**Electron affinity and surface energy for films that contain oxygen**

Calculations with PBE+D4 in CP2K 2026.2 provided the electron affinity and surface energy for the 7 films that contain oxygen in the following table.

```
crystal       crystal structure   film  electron affinity (eV)  surface energy (J/m²)
Al2O3(0001)                R-3c  4.3 Å                   1.927                    2.2
Bi2TeO2(101)             I4/mmm  7.7 Å                   3.292                    0.7
MgO(11-20)             P6_3/mmc  5.2 Å                   2.280                    1.3
Bi2SeO2(101)             I4/mmm  3.7 Å                   3.417                    0.6
CaSO4(110)                F-43m  9.0 Å                   2.633                    0.4
SiO2(001)                rutile  4.0 Å                   5.140                    3.4
KBrO3(11-20)                R3m  8.9 Å                   2.691                    0.2
```

For electron affinity, the extremes are SiO2(001) with 5.140 eV and Al2O3(0001) with 1.927 eV. Between electron affinity and surface energy, the table shows no evident trend.